**Calculated volume per atom and density of crystals of two elements**

The following table gives calculated volume per atom and density for 10 crystals of two elements. The calculations used PBE as implemented in the unnamed plane-wave code. The column for mean atomic mass reflects only the formula of each crystal, not any calculated property.

\begin{tabular}{lrrrr}
\hline
crystal & structure & volume per atom (Å³) & density (g/cm³) & mean atomic mass (u) \\
\hline
Si2Ge & P-4n2 & 18.43 & 3.9 & 42.93 \\
B3As4 & P6/mmm & 24.29 & 3.2 & 47.45 \\
AlAs4 & P4/mnc & 21.04 & 5.2 & 65.33 \\
CaNb & CsCl type & 24.76 & 4.5 & 66.49 \\
CsC & WC type & 39.00 & 3.1 & 72.46 \\
Si2Sn3 & P6\_3/mmc & 24.50 & 5.6 & 82.46 \\
Hf4O3 & P2/m & 13.68 & 13.2 & 108.85 \\
Hf2Cl & rutile & 20.56 & 10.6 & 130.81 \\
Hf3Rh & Cu3Au type & 19.84 & 13.4 & 159.59 \\
CdAu2 & cubic Laves & 20.30 & 13.8 & 168.78 \\
\hline
\end{tabular}

- The density is highest for CdAu2, with 13.8 g/cm³, and lowest for CsC, with 3.1 g/cm³.
- A higher mean atomic mass tends to go with a higher density, although not in every case.
- CsC has a higher mean atomic mass than Si2Ge (72.46 u against 42.93 u), yet its density is lower, at 3.1 g/cm³ against 3.9 g/cm³.
- The lower density of CsC compared with Si2Ge follows entirely from its larger volume per atom, 39.00 Å³ against 18.43 Å³, which outweighs its heavier atoms.
- A mean density of 12.4 g/cm³ applies to the 3 crystals that contain hafnium, while the rest average 5.6 g/cm³.